For 8 films that contain aluminium, the table gives the density of states near the Fermi level and work function. These values come from calculations with PBEsol, carried out in CP2K. For the structures themselves we relied on a previous relaxation with r2SCAN.

| crystal | crystal structure | film | DOS within 0.2 eV of the Fermi level (states/eV per atom) | work function (eV) |
|---|---|---|---|---|
| Hf2Al3(100) | Fdd2 | 9.5 Å | 0.7 | 4.064 |
| V3Al2WC2(11-20) | P3m1 | 7.3 Å | 0.6 | 4.013 |
| Ti3Al2Ga(100) | C2/m | 12.6 Å | 1.1 | 3.867 |
| Al5Co2NiIr2(110) | P2/m | 7.9 Å | 0.6 | 4.573 |
| Al3Ni2Ru(100) | Cmmm | 8.1 Å | 0.6 | 4.900 |
| ZrAl2(10-10) | P6_3/mmc | 4.6 Å | 0.9 | 3.935 |
| Al2Cu(101) | I4/mcm | 5.6 Å | 0.4 | 4.522 |
| TiTaAl3Co(010) | Amm2 | 5.5 Å | 0.9 | 4.413 |

The density of states near the Fermi level spans from 0.4 states/eV per atom for Al2Cu(101) up to 1.1 states/eV per atom for Ti3Al2Ga(100). On the whole, crystals with a larger work function have a lower density of states near the Fermi level, though there are exceptions. The tendency does not always hold. For Al3Ni2Ru(100) the work function is 4.900 eV, for Al2Cu(101) it is 4.522 eV. The density of states near the Fermi level of Al3Ni2Ru(100) is 0.6 states/eV per atom, which is higher than the 0.4 states/eV per atom of Al2Cu(101).